The table below lists density of states near the Fermi level, change in volume per atom and distance to the site's neighbours for 15 point defects in crystals that contain nitrogen, all calculated with PBEsol in Quantum ESPRESSO.

| crystal | crystal structure | defect | DOS within 0.4 eV of the Fermi level (states/eV per atom) | change in volume (%) | mean distance to neighbours (Å) |
|---|---|---|---|---|---|
| Zr4CN3 | Pm-3m | 6.25% Pb | 0.308 | 2.3 | 2.42 |
| Ti2CN | R-3m | V-doped, cell of 28 atoms | 0.331 | -0.8 | 2.10 |
| ZrTi3Nb2N6 | P4/mmm | 4.17% C | 0.410 | 0.2 | 2.12 |
| Ta2NbN3 | P-6 | 16.7% Ti | 0.097 | -0.6 | 2.14 |
| HfTiN2 | P-3m1 | 5.56% C | 0.387 | 0.6 | 2.21 |
| Nb2N | P-31m | 16.7% B | 0.402 | 2.0 | 2.21 |
| ZrN | NiAs type | 25% C | 0.275 | 2.1 | 2.28 |
| Ga2AsN | R3m | 25% Te | 0.171 | 4.8 | 2.56 |
| WN | P6_3/mmc | 25% Bi | 0.352 | 21.4 | 2.79 |
| NbN | WC type | 5.56% Zn | 0.239 | -0.2 | 2.30 |
| Zr6CN5 | C2/m | 20% As | 0.299 | 11.1 | 2.56 |
| TaNb7N8 | Pmm2 | 7.14% V | 0.220 | -1.1 | 2.15 |
| TiMoN2 | P-6m2 | Bi-doped, cell of 36 atoms | 0.435 | 3.8 | 2.37 |
| Ti3CrN4 | Pm-3m | 25% Cl | 0.551 | 16.3 | 2.24 |
| TaNb5N6 | P-6m2 | 20% Ti | 0.307 | -1.7 | 2.17 |

Distance to the site's neighbours and change in volume per atom tend to go up together here: where the distance to the site's neighbours is larger, the change in volume per atom is mostly larger as well. Not every pair follows it. For Zr4CN3 with 6.25% Pb the distance to the site's neighbours is 2.42 Å and for Ti3CrN4 with 25% Cl it is 2.24 Å, but the change in volume per atom of Zr4CN3 with 6.25% Pb (2.3 %) is smaller than that of Ti3CrN4 with 25% Cl (16.3 %). Likewise for NbN with 5.56% Zn and Nb2N with 16.7% B: with 2.30 Å against 2.21 Å, NbN with 5.56% Zn has the larger distance to the site's neighbours, yet NbN with 5.56% Zn is the one whose change in volume per atom is smaller (-0.2 % vs. 2.0 %). Mean distance to the site's neighbours: 2.18 Å for the 6 crystals that contain niobium, 2.39 Å for all others. WN with 25% Bi comes out with the largest distance to the site's neighbours, 2.79 Å. The smallest distance to the site's neighbours belongs to V-doped Ti2CN, at 2.10 Å.